For 7 crystals of space group Pnma, the band gaps given below were calculated with PBE0@PBE using GPAW 26.7.0. Before these calculations, the structures were relaxed with PBE+D3(BJ). The column for mean atomic mass reflects the formula alone, not the calculations.

| crystal | band gap (eV) | mean atomic mass (u) |
|---|---|---|
| As2S3 | 2.4 | 49.20 |
| Sb2S3 | 2.3 | 67.94 |
| BiSCl | 3.1 | 92.16 |
| BiSBr | 3.2 | 106.98 |
| BiSeCl | 3.0 | 107.80 |
| BiSI | 3.1 | 122.65 |
| BaI2 | 4.9 | 130.38 |

Sb2S3 has the smallest band gap (2.3 eV), and BaI2 the largest (4.9 eV). In most cases the band gap is larger where the mean atomic mass is higher. BiSeCl departs from this: its mean atomic mass is higher than that of BiSCl (107.80 u against 92.16 u), yet its band gap is smaller (3.0 eV against 3.1 eV). Along BiSCl 3.1 eV, BiSBr 3.2 eV, BiSI 3.1 eV, with one element descending its group, the band gap shows no uniform trend.